## Mean nearest-neighbour distance, density of states near the Fermi level and work function of films that contain silver

This record gives calculated mean nearest-neighbour distance, density of states near the Fermi level and work function for 8 films that contain silver. The calculations were run in VASP with LDA.

| crystal | crystal structure | film | mean nearest-neighbour distance (Å) | DOS within 0.2 eV of the Fermi level (states/eV per atom) | work function (eV) |
|---|---|---|---|---|---|
| CoAg(11-20) | WC type | 7.9 Å | 2.3990 | 1.06 | 4.6 |
| AgAuPdSn(10-10) | – | 7 Å, Pd at the surface | 2.6305 | 0.40 | 4.8 |
| Ni2CuAg(001) | – | 8 Å, Ag at the surface | 2.4074 | 1.07 | 4.7 |
| AgAuSeS(11-20) | R3m | 4.0 Å | 2.3658 | 0.35 | 5.9 |
| InAg(100) | – | 7 Å, In at the surface | 2.8579 | 0.37 | 4.5 |
| MgAg(11-20) | R-3m | 6.0 Å | 2.7281 | 0.39 | 3.8 |
| CoAgSb2(10-10) | P-3m1 | 3.5 Å | 2.5313 | 1.15 | 4.9 |
| Ti2Ag(001) | – | 12 Å, Ti at the surface | 2.7885 | 1.59 | 4.3 |

- Of all entries, InAg(100) had the largest mean nearest-neighbour distance (2.8579 Å) and AgAuSeS(11-20) the smallest (2.3658 Å).
- Crystals with a larger work function generally had a smaller mean nearest-neighbour distance.
- Against the tendency, AgAuPdSn(10-10) shows a larger work function than CoAg(11-20) (4.8 eV vs. 4.6 eV), while its mean nearest-neighbour distance is larger (2.6305 Å vs. 2.3990 Å).